**Calculated maximum atomic spin moment and mean nearest-neighbour distance for sheets that contain manganese**

Using VASP with rev-vdW-DF2, we computed the maximum atomic spin moment and mean nearest-neighbour distance of 13 sheets that contain manganese. The table summarizes the results.

```
crystal	form	max. spin moment of an atom (μB)	mean nearest-neighbour distance (Å)
MnCl2	3 layers	4.4	2.531
MnGeP2Se6	2 layers	4.2	2.335
MnGa2S4	single layer	3.8	2.317
MnGe2Te4	2 layers	3.2	2.753
MnFeP2S6	single layer	4.0	2.143
MnBi2Te2S2	2 layers	4.2	2.817
MnPS3	single layer	4.3	2.155
MnGeCl6	single layer	4.4	2.353
MnInPCl	single layer	2.7	2.541
MnSnP2S6	single layer	4.2	2.191
MnZnBr4	2 layers	4.4	2.648
Mn2As3P2Cl3	2 layers	4.0	2.409
MnSnCl6	single layer	4.4	2.479
```

The largest mean nearest-neighbour distance in the table belongs to MnBi2Te2S2 (2.817 Å), the smallest to MnFeP2S6 (2.143 Å). Comparing mean nearest-neighbour distance with maximum atomic spin moment across the table reveals no clear pattern. With almost equal mean nearest-neighbour distances, 2.531 Å for MnCl2 and 2.541 Å for MnInPCl, the two still differ clearly in maximum atomic spin moment: 4.4 μB against 2.7 μB.